Data set of net spin moments per atom for crystals that contain iron

For 9 crystals that contain iron, the table reports the net spin moments per atom. These are calculated values: GPAW was used with MS2 throughout. The calculations use structures that had first been relaxed with PBE. Please keep in mind that the mean atomic mass follows from the formula alone and did not come out of the calculations.

```
crystal	structure	net moment per atom (μB)	mean atomic mass (u)
Fe3Ge	Fm-3m	1.5	60
GaFe3	Fm-3m	1.8	59
SrCaZrFeO6	F-43m	0.2	37
Fe3Si	Fm-3m	1.0	49
FePd	CsCl type	1.7	81
SrCaFePbO6	F-43m	0.3	49
AlFe3	Fm-3m	1.7	49
NbFe3	Fm-3m	1.3	65
FeF2	P4_2/mnm	0.0	31
```

Looking at the mean atomic mass and the net spin moment per atom side by side, the two tend to rise together. NbFe3 and AlFe3 go against this tendency. The mean atomic mass of NbFe3 (65 u) is higher than that of AlFe3 (49 u), yet its net spin moment per atom (1.3 μB) is smaller than the net spin moment per atom of AlFe3 (1.7 μB). The largest net spin moment per atom in the table belongs to GaFe3, at 1.8 μB. The smallest belongs to FeF2, at 0.0 μB.